# Outward shift of the neighbours and maximum gap near the Fermi level for a set of point defects in crystals that contain nitrogen

We report the outward shift of the neighbours and maximum gap near the Fermi level of 10 point defects in crystals that contain nitrogen. The values were obtained from PBE calculations in VASP 6.6.1.

```
crystal	crystal structure	defect	mean outward shift of neighbours (Å)	max. gap near the Fermi level (eV)
ScGaN2	R-3m	N vacancy, cell of 27 atoms	0.05	0.84
Sc2InN3	P-3m1	In vacancy, cell of 23 atoms	0.11	1.33
Al2GaBN4	Fmm2	Ga-on-Al antisite (site 1 of 2), cell of 32 atoms	0.05	2.91
Si5GeN8	I-4	Ge-on-Si antisite (site 1 of 2), cell of 28 atoms	0.09	3.39
Al2GaIn3N6	P3m1	N vacancy (next to 4 Al), cell of 35 atoms	0.11	0.61
Al3In2N5	R-3m	N vacancy (site 3 of 3), cell of 39 atoms	0.05	0.92
ScAlN2	R-3m	N vacancy, cell of 27 atoms	0.07	0.34
Si3GeSn2N8	Pm	Si vacancy (site 2 of 3), cell of 27 atoms	0.27	0.91
Y3Sc2AlN6	P2/m	N vacancy (next to 4 Sc and 2 Y), cell of 23 atoms	0.07	0.39
Sc3AlGa2N6	C2/m	Ga vacancy, cell of 35 atoms	0.12	1.53
```

For these crystals, knowing the outward shift of the neighbours says little about the maximum gap near the Fermi level.